### Crystals of two elements: calculated minimum direct gap, effective electron mass and mean nearest-neighbour distance

The table below lists the minimum direct gap, effective electron mass and mean nearest-neighbour distance of 7 crystals of two elements, calculated with PBE+D3(BJ) in CP2K 2026.2. Mean atomic mass in the table comes from the chemical formula, not from the calculations.

| crystal | structure | mean atomic mass (u) | minimum direct gap (eV) | electron mass (mₑ) | mean nearest-neighbour distance (Å) |
|---|---|---|---|---|---|
| K2Te | antifluorite | 68.60 | 2.21 | 0.3 | 3.484 |
| Ba3Ge2 | P4_32_12 | 111.45 | 0.43 | 0.6 | 3.116 |
| SrF2 | fluorite | 41.87 | 6.90 | 0.5 | 2.534 |
| B2Te5 | I4/m | 94.23 | 1.11 | 0.4 | 2.408 |
| Al2O3 | Ia-3 | 20.39 | 5.50 | 0.4 | 1.864 |
| Ge3N4 | P6_3/m | 39.13 | 1.97 | 0.2 | 1.850 |
| Al2O3 | R-3 | 20.39 | 5.86 | 0.4 | 1.849 |

Mean nearest-neighbour distance and mean atomic mass tend to rise together here, with some exceptions. One exception: K2Te has the larger mean nearest-neighbour distance (3.484 Å against 3.116 Å for Ba3Ge2), yet its mean atomic mass (68.60 u) is lower than that of Ba3Ge2 (111.45 u). Mean nearest-neighbour distance ranges from 1.849 Å for Al2O3 (R-3) up to 3.484 Å for K2Te.